The defect formation energy and outward shift of the neighbours given here for 13 fluorine vacancies in crystals that contain fluorine came from PBEsol calculations run in the unnamed plane-wave code.

<table>
<tr><th>crystal</th><th>crystal structure</th><th>defect</th><th>defect formation energy (eV)</th><th>mean outward shift of neighbours (Å)</th></tr>
<tr><td>LiF</td><td>rock salt</td><td>F vacancy, cell of 53 atoms</td><td>1.086</td><td>0.042</td></tr>
<tr><td>BaCuF4</td><td>Cmc2_1</td><td>F vacancy (site 1 of 4), cell of 23 atoms</td><td>2.684</td><td>-0.134</td></tr>
<tr><td>CdPtF6</td><td>R-3</td><td>F vacancy, cell of 31 atoms</td><td>3.487</td><td>-0.134</td></tr>
<tr><td>MnNiF4</td><td>Cmmm</td><td>F vacancy (next to 1 Mn and 2 Ni), cell of 23 atoms</td><td>4.328</td><td>0.004</td></tr>
<tr><td>CoF2</td><td>P4_2/mnm</td><td>F vacancy, −1.6% biaxial strain in the (001) plane, cell of 23 atoms</td><td>4.449</td><td>-0.059</td></tr>
<tr><td>PaNa3F8</td><td>I4/mmm</td><td>F vacancy, cell of 23 atoms</td><td>4.597</td><td>-0.051</td></tr>
<tr><td>RbKAlAgF6</td><td>F-43m</td><td>F vacancy, cell of 39 atoms</td><td>5.124</td><td>-0.081</td></tr>
<tr><td>ZnF2</td><td>Pbcn</td><td>F vacancy, cell of 23 atoms</td><td>5.201</td><td>-0.001</td></tr>
<tr><td>RbCaF3</td><td>cubic perovskite</td><td>F vacancy, cell of 39 atoms</td><td>6.381</td><td>0.000</td></tr>
<tr><td>RbBF4</td><td>Cmcm</td><td>F vacancy (site 2 of 2), cell of 35 atoms</td><td>6.511</td><td>-0.072</td></tr>
<tr><td>LuSc2F9</td><td>Cmmm</td><td>F vacancy (site 3 of 4), cell of 23 atoms</td><td>6.520</td><td>-0.008</td></tr>
<tr><td>RbKAl2F8</td><td>Cmmm</td><td>F vacancy (site 1 of 3), cell of 23 atoms</td><td>6.600</td><td>-0.013</td></tr>
<tr><td>NaMgF3</td><td>Pnma</td><td>F vacancy (4-fold site), cell of 39 atoms</td><td>6.659</td><td>0.018</td></tr>
</table>

In this set, the outward shift of the neighbours did not follow the defect formation energy in any clear way. The F vacancy in RbKAlAgF6 and the F vacancy in ZnF2 showed that a similar defect formation energy (5.124 eV against 5.201 eV) need not mean a similar outward shift of the neighbours: they had -0.081 Å and -0.001 Å. Defect energies were computed for neutral defects, with atoms exchanged with the pure elements.